### Crystals that contain gallium: density, volume per atom and effective hole mass

The density, volume per atom and effective hole mass below were calculated for 9 crystals that contain gallium with PBE, using SIESTA 5.4.2.

| crystal | density (g/cm³) | volume per atom (Å³) | hole mass (mₑ) |
|---|---|---|---|
| Al2Ga2SiO8 (C2/m) | 4.3 | 10.27 | 3.2 |
| Sc2AlGaO6 (R3) | 4.4 | 10.71 | 1.7 |
| AlGa2N3 (Cm) | 5.0 | 11.49 | 0.7 |
| YGa2N3 (Cm) | 5.3 | 14.05 | 2.5 |
| Y2ScGaN4 (P-42m) | 4.6 | 15.80 | 1.4 |
| GaB3As4 (P-43m) | 5.0 | 16.60 | 0.2 |
| Ga3InP4 (Pm) | 4.1 | 22.65 | 0.2 |
| GaAl3As4 (P-43m) | 3.9 | 23.87 | 0.2 |
| AlGaSbP (R3m) | 4.1 | 25.52 | 0.1 |

Effective hole mass ranges from 0.1 mₑ for AlGaSbP to 3.2 mₑ for Al2Ga2SiO8. As volume per atom rises, effective hole mass mostly falls. Against this tendency, the volume per atom of YGa2N3 exceeds that of Sc2AlGaO6 (14.05 Å³ against 10.71 Å³), while its effective hole mass is larger: 2.5 mₑ against 1.7 mₑ.